**Calculated volume per atom, density and minimum direct gap for crystals that contain tellurium**

Logged here are 7 crystals that contain tellurium with their volume per atom, density and minimum direct gap, computed at the PBEsol level using VASP. Mean atomic masses are worked out from the formulae alone and are not part of the computed results.

| crystal | structure | mean atomic mass (u) | volume per atom (Å³) | density (g/cm³) | minimum direct gap (eV) |
|---|---|---|---|---|---|
| LiLaTe2O8 | I-4 | 44.09 | 13.34 | 5.5 | 2.170 |
| LaYCu2Te2O2 | P4mm | 80.26 | 18.84 | 7.1 | 1.261 |
| MgPb2TeSe2 | I4/mmm | 120.71 | 27.49 | 7.3 | 0.934 |
| Mg4Te2SeS | Pm | 57.93 | 28.42 | 3.4 | 1.559 |
| Cd4TeSe3 | Cm | 101.77 | 29.68 | 5.7 | 0.313 |
| MgHg2PbTe4 | R3m | 142.89 | 36.92 | 6.4 | 0.233 |
| RbK3Na4Te4 | P-43m | 67.09 | 39.14 | 2.8 | 2.013 |

There is a general tendency in the table for a higher density to go with a higher mean atomic mass, although it does not hold for every pair. LiLaTe2O8 goes against this: its density is higher than that of RbK3Na4Te4 (5.5 g/cm³ against 2.8 g/cm³), yet its mean atomic mass is lower (44.09 u against 67.09 u). RbK3Na4Te4 is less dense than LiLaTe2O8 despite its heavier atoms, because they take up more room (39.14 Å³ per atom against 13.34 Å³). Of the crystals listed, MgPb2TeSe2 has the highest density, at 7.3 g/cm³, whilst RbK3Na4Te4 has the lowest, at 2.8 g/cm³.